# Band gaps computed for crystals of space group Pmm2 that contain oxygen

6 crystals of space group Pmm2 that contain oxygen were calculated with r2SCAN in VASP 6.6.1. The table gives their band gaps. Structures were relaxed beforehand with PBE+D3(BJ). Unlike the other columns, mean atomic mass follows directly from the formula. Whether every crystal here can actually be made is not settled by these calculations, and some are known only on paper.

```
crystal    band gap (eV)  mean atomic mass (u)
ZrHfTeO3            0.93                  74.2
ZnCd2SnO4           1.11                  59.1
ZrGe2SnO8           1.39                  40.3
Zr2SiGeO8           2.19                  34.3
ZrGePb2O6           2.62                  67.4
Mg2ZrGeO6           3.00                  30.8
```

Crystals with a larger band gap mostly have a lower mean atomic mass. The trend breaks for ZrGePb2O6 and ZrGe2SnO8. Although the band gap of ZrGePb2O6 is larger, at 2.62 eV against 1.39 eV, its mean atomic mass of 67.4 u is higher than the 40.3 u of ZrGe2SnO8. Of all entries, Mg2ZrGeO6 reaches the largest band gap (3.00 eV), while ZrHfTeO3 has the smallest (0.93 eV).